**Calculated surface energy, band gap and electron affinity of films with (100) faces**

For this report I calculated the surface energy, band gap and electron affinity of 16 films with (100) faces, using r2SCAN+D3(BJ)-ATM in the unnamed plane-wave code, and the results are gathered in the table below.

| crystal | crystal structure | film | surface energy (J/m²) | band gap (eV) | electron affinity (eV) |
|---|---|---|---|---|---|
| Ba2ZrO4(100) | I4/mmm | 4.2 Å | 0.9 | 3.25 | 0.72 |
| HfO2(100) | P4_2/nmc | 19.7 Å | 1.6 | 4.29 | 1.58 |
| SrHfO3(100) | Pnma | 11.6 Å | 1.6 | 4.24 | 1.83 |
| Li2MgZrO4(100) | I-4m2 | 10.5 Å | 1.2 | 3.59 | 1.84 |
| Al2O3(100) | C2/m | 11.6 Å | 1.0 | 5.32 | 1.91 |
| SrCl2(100) | Pnnm | 13.2 Å | 0.4 | 5.75 | 2.01 |
| SrTiO3(100) | I4/mcm | 5.6 Å | 1.2 | 3.55 | 2.16 |
| MgH2(100) | rutile | 15.6 Å | 0.8 | 3.90 | 2.48 |
| Sr2ZrTiO6(100) | I4/m | 11.1 Å | 1.4 | 3.43 | 2.94 |
| Sr2ZnCu2S2O2(100) | I4/mmm | 7.9 Å | 1.0 | 1.17 | 3.02 |
| ZnAlNO(100) | Pca2_1 | 5.5 Å | 1.6 | 2.57 | 3.06 |
| MgGeN2(100) | Pna2_1 | 13.8 Å | 2.0 | 1.82 | 3.17 |
| SrAlGaSe4(100) | P4/nbm | 11.5 Å | 0.4 | 2.57 | 3.72 |
| Ag3AsS4(100) | Pmn2_1 | 3.9 Å | 0.6 | 1.72 | 3.90 |
| ZnHg2TeS2(100) | Imm2 | 8.6 Å | 0.3 | 1.48 | 4.26 |
| BiVO4(100) | I4_1/amd | 11.0 Å | 0.5 | 2.75 | 4.88 |

The data suggest that the electron affinity tends to decrease as the band gap increases, even if not every crystal follows this. One exception concerns BiVO4(100) and Sr2ZnCu2S2O2(100). The band gap is larger for BiVO4(100) (2.75 eV) than for Sr2ZnCu2S2O2(100) (1.17 eV), while the electron affinity of BiVO4(100), at 4.88 eV, is larger than that of Sr2ZnCu2S2O2(100), at 3.02 eV. For the 3 crystals that contain sulfur, the average band gap comes to 1.46 eV, against 3.62 eV for the remaining crystals.